Calculations with PBE in Quantum ESPRESSO give the mean nearest-neighbour distance and electron affinity for the 13 films with (100) faces that contain fluorine in the table below.

```
crystal           crystal structure                     film  mean nearest-neighbour distance (Å)  electron affinity (eV)
AlFeF5(100)                    Immm                    9.0 Å                               1.8280                   4.509
KAlF4(100)                        –    7 Å, F at the surface                               1.8711                   2.697
Al4N3F3(100)                     C2                    4.1 Å                               1.8740                   4.015
KAlClF3(100)                      –   7 Å, Cl at the surface                               1.9638                   2.677
MgNiF4(100)                    Cmmm                    9.9 Å                               1.9793                   6.640
MgZnF4(100)                    Cmmm                   13.4 Å                               1.9984                   4.668
KAlBrF3(100)                      –   7 Å, Br at the surface                               1.9992                   2.587
Mg2Zn2ClF7(100)                   –  13 Å, Cl at the surface                               2.0591                   5.442
BiF3(100)                      Pnma                    9.8 Å                               2.1854                   3.258
SrZnPF(100)                       –   8 Å, Zn at the surface                               2.3968                   2.570
Sr2MgZnP2F2(100)                  –   8 Å, Mg at the surface                               2.4109                   2.750
Sr2ZnCdP2F2(100)                  –   8 Å, Cd at the surface                               2.4301                   3.047
SrAgSeF(100)                 P4/nmm                    8.4 Å                               2.5286                   2.941
```

The electron affinity ranges from 2.570 eV for SrZnPF(100) up to 6.640 eV for MgNiF4(100). We find no clear connection between the electron affinity and the mean nearest-neighbour distance of these crystals. Splitting the table in two, we find a mean electron affinity of 4.875 eV for the 4 crystals that contain magnesium and of 3.145 eV for the rest.